Below are the band gap and volume per atom of 15 crystals that contain rubidium. Every value was computed with HSE06 using VASP 6.6.1.

```
crystal                     band gap (eV)  volume per atom (Å³)
Cs2Rb2Br2O (I4/mmm)                  1.49                 41.71
RbMg4As2P (P4/mmm)                   1.91                 25.45
RbPbBr3 (cubic perovskite)           2.32                 41.94
CsRb3Pb4Br12 (Im-3m)                 2.32                 42.05
CsRbPb2Br6 (P4/mmm)                  2.33                 42.15
Cs3RbPb4Br12 (Im-3m)                 2.34                 42.26
Rb2O (antifluorite)                  2.65                 26.04
Rb3TeF (Pm-3m)                       2.97                 34.29
RbNbO3 (P4mm)                        3.10                 16.53
RbKS (P4/nmm)                        3.11                 34.06
Rb2Li2Br2O (I4/mmm)                  3.32                 24.60
Rb2PtCl6 (Fm-3m)                     3.46                 28.89
RbLiS (P4/nmm)                       3.85                 23.61
Rb2KNb3O9 (P3m1)                     4.10                 13.41
RbCdF3 (cubic perovskite)            5.18                 17.71
```

In this set, Cs2Rb2Br2O has the smallest band gap, at 1.49 eV, and RbCdF3 the largest band gap, at 5.18 eV. Crystals with a larger band gap mostly show a smaller volume per atom, with some exceptions. One exception is Cs3RbPb4Br12 against Cs2Rb2Br2O: Cs3RbPb4Br12 has the larger band gap (2.34 eV against 1.49 eV), yet its volume per atom is larger, at 42.26 Å³ compared with 41.71 Å³. RbNbO3 and RbKS have almost the same band gap (3.10 eV and 3.11 eV), but their volume per atom differs clearly: 16.53 Å³ against 34.06 Å³.